Table of effective electron mass, formation energy and band gap for crystals of space group R3

The following table contains calculated effective electron mass, formation energy and band gap for 12 crystals of space group R3. The calculations were done with PBE in VASP. Note on the mean atomic mass: it follows from the formula and does not depend on the calculations.

| crystal | electron mass (mₑ) | formation energy (eV/atom) | band gap (eV) | mean atomic mass (u) |
|---|---|---|---|---|
| Sc2AlGa3In2O12 | 0.299 | −2.288 | 2.76 | 37 |
| CrAg6SiO8 | 0.810 | −1.009 | 1.01 | 53 |
| Ba3Mg2ZnB3O9F3 | 0.500 | −2.840 | 3.95 | 36 |
| ZnHgSn2O6 | 0.129 | −1.264 | 0.55 | 60 |
| Hf3Si3N8 | 0.913 | −1.148 | 2.76 | 52 |
| HfZn2SnO6 | 0.282 | −2.080 | 2.52 | 52 |
| TaNbH2O6 | 0.715 | −1.945 | 2.43 | 37 |
| LuAl6GaO12 | 0.379 | −2.895 | 4.60 | 30 |
| ZrTiNi2O6 | 2.539 | −2.158 | 1.15 | 35 |
| LiTiSnSbO6 | 1.407 | −1.967 | 1.74 | 39 |
| LuScAlBiO6 | 1.164 | −2.758 | 2.67 | 55 |
| NaLi3Nb2Sb2O12 | 0.696 | −2.100 | 2.55 | 33 |

I could not identify a clear trend linking the band gaps to the effective electron masses in this set. The mean effective electron mass is 0.304 mₑ among the 3 crystals that contain zinc and 0.991 mₑ among the others.

Band gaps calculated with PBE are usually smaller than measured ones.